### Calculated elastic constant C33 and shear modulus for crystals of space group P4/mmm

20 crystals of space group P4/mmm were calculated with PET-OMat-S in UPET 0.3.1. The table gives their elastic constant C33 and shear modulus.

| crystal | C33 (GPa) | shear modulus (GPa) |
|---|---|---|
| Cd7Pb | 42.3 | 3.7 |
| In2Ni | 136.8 | 30.4 |
| MnGa2Cu | 144.4 | 46.3 |
| Al3NiCu2 | 151.9 | 41.4 |
| Ba2VPO6 | 159.4 | 79.3 |
| Fe6CoGe | 172.2 | 66.4 |
| CaCuO2 | 182.0 | 63.6 |
| AlCu2W | 186.5 | 82.6 |
| Mg2Mn6CN | 188.5 | 60.6 |
| Fe9CoPt2 | 192.7 | 61.1 |
| Ta2Al5Rh | 199.1 | 63.5 |
| Nb6PdPt | 231.1 | 50.0 |
| Al4CuRu | 255.4 | 50.6 |
| FeRu6Sb | 298.7 | 99.2 |
| TiNbAl2Co4 | 319.6 | 108.3 |
| CeHfN2 | 388.0 | 102.0 |
| ZrTiCr2N4 | 395.2 | 120.3 |
| W2SiN | 474.1 | 53.6 |
| HfNbC2 | 555.4 | 178.0 |
| ZrWC2 | 638.1 | 169.9 |

HfNbC2 has the highest shear modulus in the table, 178.0 GPa, and Cd7Pb the lowest, 3.7 GPa. Where the shear modulus is higher, the elastic constant C33 is usually higher too.

Ba2VPO6 and Nb6PdPt go against this: Ba2VPO6 has the higher shear modulus (79.3 GPa against 50.0 GPa), yet its elastic constant C33 is lower, 159.4 GPa against 231.1 GPa. Averaged over the 3 crystals that contain carbon, the shear modulus is 136.2 GPa. The remaining entries average 66.0 GPa.